Using rigid-ion Morse in LAMMPS 22 Jul 2025, we calculated the surface energy and mean nearest-neighbour distance of 11 films with (010) faces, which the table below summarizes.

| crystal | crystal structure | film | surface energy (J/m²) | mean nearest-neighbour distance (Å) |
|---|---|---|---|---|
| BaSr4O5(010) | Immm | 5.2 Å | 0.6 | 2.588 |
| Ca3MnO4(010) | C2/m | 8.3 Å | 1.5 | 2.268 |
| Mg2ZnO3(010) | Immm | 6.4 Å | 1.1 | 2.096 |
| ZrO2(010) | Pnma | 5.1 Å | 2.6 | 2.061 |
| CaSc2ZrO6(010) | P2_1/c | 7.7 Å | 1.3 | 2.059 |
| SrFeCuO3(010) | Amm2 | 5.9 Å | 1.5 | 1.949 |
| MgZn2O3(010) | Imm2 | 14.7 Å | 1.3 | 1.944 |
| Li2TiO3(010) | Immm | 5.9 Å | 1.3 | 1.938 |
| MgZn3O4(010) | Cm | 4.9 Å | 1.3 | 1.928 |
| ZrTiO4(010) | P2/c | 11.0 Å | 2.8 | 1.917 |
| MgZnO2(010) | Pmc2_1 | 5.7 Å | 1.2 | 1.910 |

Ordering the crystals by surface energy does not produce a recognizable trend in the mean nearest-neighbour distance. The mean nearest-neighbour distance spans from 1.910 Å for MgZnO2(010) to 2.588 Å for BaSr4O5(010).